### Crystals of space group Pmm2 that contain phosphorus: calculated longitudinal speed of sound and lattice parameter a

The following table gives longitudinal speed of sound and lattice parameter a for 17 crystals of space group Pmm2 that contain phosphorus. The values were obtained with PET-OMat-S, as implemented in UPET 0.3.1.

```
crystal      longitudinal speed of sound (km/s)  a (Å)
TaWMo2P4                                    6.4   3.23
Nb3VP4                                      7.3   3.30
Nb4AsP3                                     6.8   3.38
Ga6As4PN                                    5.0   3.90
ZnSiSbP                                     4.9   3.93
Al5GaAs3P3                                  6.3   3.97
TaGaCd2P4                                   4.1   4.02
AlGaSbP                                     5.1   4.13
Al2SbP                                      5.6   4.14
AlGaIn2As3P                                 4.6   4.16
Al6Sb3AsP2                                  5.4   4.17
Ga3In3As5P                                  4.3   4.19
AlGaBiP                                     4.2   4.22
ZnPbSbP                                     3.5   4.33
MgCdPCl                                     3.9   4.38
In4Sb2AsP                                   3.7   4.49
In4BiSb2P                                   3.4   4.60
```

The highest longitudinal speed of sound belongs to Nb3VP4 (7.3 km/s). The lowest belongs to In4BiSb2P (3.4 km/s). Crystals with a larger lattice parameter a mostly have a lower longitudinal speed of sound.

Al2SbP does not follow this tendency: its lattice parameter a is larger than that of ZnSiSbP (4.14 Å compared with 3.93 Å), yet its longitudinal speed of sound is higher (5.6 km/s compared with 4.9 km/s). Averaged over the 4 crystals that contain indium, the longitudinal speed of sound is 4.0 km/s, compared with 5.3 km/s for the rest.